Poisson's ratio, volume per atom and maximum zone-centre phonon frequency without LO shift for a set of crystals that contain hafnium

Listed below are 6 crystals that contain hafnium. For each, the Poisson's ratio, volume per atom and maximum zone-centre phonon frequency without LO shift were obtained by calculation with MACE-MPA-0 in MACE.

```json
[
  {"crystal": "Zr2HfTi3N6 (Cm)", "Poisson's ratio": 0.28, "volume per atom (Å³)": 10.861, "max. phonon at Γ, no LO shift (cm⁻¹)": 542.82},
  {"crystal": "HfTiNb2O8 (Cmm2)", "Poisson's ratio": 0.33, "volume per atom (Å³)": 12.059, "max. phonon at Γ, no LO shift (cm⁻¹)": 607.82},
  {"crystal": "HfTaNbN3 (I4mm)", "Poisson's ratio": 0.35, "volume per atom (Å³)": 11.305, "max. phonon at Γ, no LO shift (cm⁻¹)": 561.22},
  {"crystal": "Hf4VCr2N7 (C2/m)", "Poisson's ratio": 0.30, "volume per atom (Å³)": 10.543, "max. phonon at Γ, no LO shift (cm⁻¹)": 534.95},
  {"crystal": "HfPtSi (half-Heusler)", "Poisson's ratio": 0.35, "volume per atom (Å³)": 18.800, "max. phonon at Γ, no LO shift (cm⁻¹)": 273.83},
  {"crystal": "HfSi2Ge3N8 (Pm)", "Poisson's ratio": 0.36, "volume per atom (Å³)": 12.616, "max. phonon at Γ, no LO shift (cm⁻¹)": 860.27}
]
```

Crystals with a larger volume per atom tend to have a higher Poisson's ratio as well. An exception is Zr2HfTi3N6 compared with Hf4VCr2N7. Although Zr2HfTi3N6 has the larger volume per atom, 10.861 Å³ against 10.543 Å³, its Poisson's ratio of 0.28 is lower than the 0.30 of Hf4VCr2N7.